Net spin moments per atom for a set of crystals of two elements

We calculated the net spin moments per atom of 7 crystals of two elements with r2SCAN in VASP and give the results in the table. These values rest on structures relaxed earlier with PBEsol. The mean atomic mass needs no calculation of the crystal. It is fixed by the chemical formula.

| crystal | structure | net moment per atom (μB) | mean atomic mass (u) |
|---|---|---|---|
| MnO2 | Pnnm | 0.000 | 29 |
| CoSi2 | P6/mmm | 0.491 | 38 |
| CeAl4 | I4/mmm | 0.186 | 50 |
| FeCo | C2/m | 2.298 | 57 |
| Co5Rh | C2/m | 1.687 | 66 |
| CoRh | NiAs type | 1.360 | 81 |
| Mn2Te3 | R-3c | 0.000 | 99 |

Split by whether they contain cobalt, the crystals give mean net spin moments per atom of 1.459 μB (the 4 that do) and 0.062 μB (the rest). The net spin moments per atom do not follow the mean atomic masses in any clear way in these data.